Listed below are the maximum zone-centre phonon frequency without LO shift, minimum optical phonon frequency and lattice parameter a of 6 crystals of the CdI2 type that contain oxygen, each of them calculated at the HSE06+D3(BJ) level with the unnamed plane-wave code.

<table>
<tr><th>crystal</th><th>max. phonon at Γ, no LO shift (cm⁻¹)</th><th>min. optical phonon at Γ (cm⁻¹)</th><th>a (Å)</th></tr>
<tr><td>NiO2</td><td>721.5</td><td>584</td><td>2.7501</td></tr>
<tr><td>SiO2</td><td>878.8</td><td>576</td><td>2.6552</td></tr>
<tr><td>GeO2</td><td>640.0</td><td>445</td><td>2.8487</td></tr>
<tr><td>SnO2</td><td>541.4</td><td>430</td><td>3.1703</td></tr>
<tr><td>TaO2</td><td>636.4</td><td>353</td><td>3.0015</td></tr>
<tr><td>HfO2</td><td>577.5</td><td>295</td><td>3.2220</td></tr>
</table>

As a rough tendency, rather than a strict rule, the maximum zone-centre phonon frequency without LO shift is lower for those crystals whose lattice parameter a is larger. HfO2 runs against this tendency: its lattice parameter a of 3.2220 Å is larger than that of SnO2 (3.1703 Å), yet its maximum zone-centre phonon frequency without LO shift, 577.5 cm⁻¹, is higher than the 541.4 cm⁻¹ found for SnO2. The series SiO2 2.6552 Å, GeO2 2.8487 Å, SnO2 3.1703 Å replaces one element by its heavier counterparts in the same group, and with each replacement the lattice parameter a increases. Within this set, HfO2 has the largest lattice parameter a, at 3.2220 Å, whereas SiO2 has the smallest lattice parameter a, at 2.6552 Å.